### Defect formation energy and maximum shift of a host atom across a set of point defects in crystals that contain platinum

Below are the defect formation energy and maximum shift of a host atom of 14 point defects in crystals that contain platinum. All values come from calculations with r2SCAN in VASP.

```
crystal     crystal structure                               defect  defect formation energy (eV)  max. shift of a host atom (Å)
TiPtSi                   Pnma         Ti vacancy, cell of 23 atoms                          3.10                           0.12
ScTaGa2Pt2             Pmc2_1  Ga-on-Sc antisite, cell of 24 atoms                          2.85                           0.41
PtO2                     Pnnm          O vacancy, cell of 23 atoms                          2.82                           0.09
ScPtSb           half-Heusler         Pt vacancy, cell of 23 atoms                          2.43                           0.12
Hf2PtIrSi2             Pmc2_1  Si-on-Ir antisite, cell of 24 atoms                          2.27                           0.18
PdPtSi                  I-4m2         Pt vacancy, cell of 23 atoms                          2.16                           0.07
MnPtSb           half-Heusler  Pt-on-Sb antisite, cell of 24 atoms                          1.69                           0.09
Al3NiCuPt                P4mm  Al-on-Cu antisite, cell of 24 atoms                          1.17                           0.23
PtGe2                    Pnnm    Pt interstitial, cell of 25 atoms                          1.03                           0.57
NaPt2             cubic Laves     O interstitial, cell of 25 atoms                          0.49                           0.24
AuPt                     R-3m  Au-on-Pt antisite, cell of 32 atoms                          0.07                           0.03
Pt2Mo                    Immm  Pt-on-Mo antisite, cell of 27 atoms                         -0.11                           0.07
Nb2PtRu                P4/mmm  Ru-on-Nb antisite, cell of 32 atoms                         -0.12                           0.21
K2PtC2                  P-3m1     O interstitial, cell of 31 atoms                         -0.62                           0.68
```

The largest maximum shift of a host atom in the table belongs to the O interstitial in K2PtC2 (0.68 Å), the smallest to the Au-on-Pt antisite in AuPt (0.03 Å). No clear link between the maximum shift of a host atom and the defect formation energy appears among these crystals.